# Results for films with (11-20) faces: surface energy and maximum atomic spin moment

The table below lists the surface energy and maximum atomic spin moment of 10 films with (11-20) faces, all calculated with PBEsol in VASP 6.6.1.

| crystal | crystal structure | film | surface energy (J/m²) | max. spin moment of an atom (μB) |
|---|---|---|---|---|
| Ni6Pt(11-20) | R-3m | 5.1 Å | 2.5 | 0.8 |
| NiPd(11-20) | WC type | 8.0 Å | 1.9 | 0.9 |
| CoAg(11-20) | WC type | 6.7 Å | 1.3 | 1.8 |
| CrFeTeSe(11-20) | P3m1 | 7.7 Å | 0.8 | 2.8 |
| NaCrS2(11-20) | P-3m1 | 3.5 Å | 0.6 | 2.8 |
| KCrS2(11-20) | R-3m | 7.2 Å | 0.6 | 3.0 |
| CaMn2Sb2(11-20) | P-3m1 | 4.2 Å | 0.7 | 3.4 |
| Cr3Te2Se(11-20) | P-6m2 | 5.7 Å | 0.6 | 3.8 |
| MnZnSe2(11-20) | P3m1 | 8.1 Å | 0.4 | 4.3 |
| AmRbO2F2(11-20) | R-3m | 8.5 Å | 0.4 | 4.4 |

A larger maximum atomic spin moment tended to go with a lower surface energy in this table. Against this tendency, the surface energy of CaMn2Sb2(11-20) (0.7 J/m²) was higher than that of NaCrS2(11-20) (0.6 J/m²), even though CaMn2Sb2(11-20) had the larger maximum atomic spin moment (3.4 μB against 2.8 μB).